Calculations with r2SCAN in VASP 6.6.1 yielded the elastic constant C11, Poisson's ratio, band gap and shear modulus of 10 crystals that contain indium, which are listed below.

```
crystal                    C11 (GPa)  Poisson's ratio  band gap (eV)  shear modulus (GPa)
Al2InBi3 (P3m1)                   72           0.2775            0.0                 21.5
InAlSb2 (I-42d)                   75           0.2693            1.0                 27.3
In6SbAs5 (P3m1)                   94           0.2912            0.0                 26.4
AlIn2As3 (I-4m2)                 117           0.2772            0.8                 33.4
AlInAs2 (P-4m2)                  123           0.2726            1.2                 36.1
AlIn2P3 (P3m1)                   134           0.2755            1.7                 39.2
In2BAsP2 (I-4m2)                 135           0.2931            0.2                 39.0
Ba2InOsO6 (Fm-3m)                286           0.2740            1.0                 85.7
AlInO3 (cubic perovskite)        326           0.2883            0.0                103.0
Sc3InN4 (R-3m)                   414           0.2255            1.0                137.2
```

Crystals with a larger band gap tend to have a lower Poisson's ratio. An exception is AlIn2P3: its band gap (1.7 eV) is larger than that of InAlSb2 (1.0 eV), yet its Poisson's ratio (0.2755) is higher than that of InAlSb2 (0.2693). Among the crystals considered, In2BAsP2 has the highest Poisson's ratio (0.2931) and Sc3InN4 the lowest (0.2255).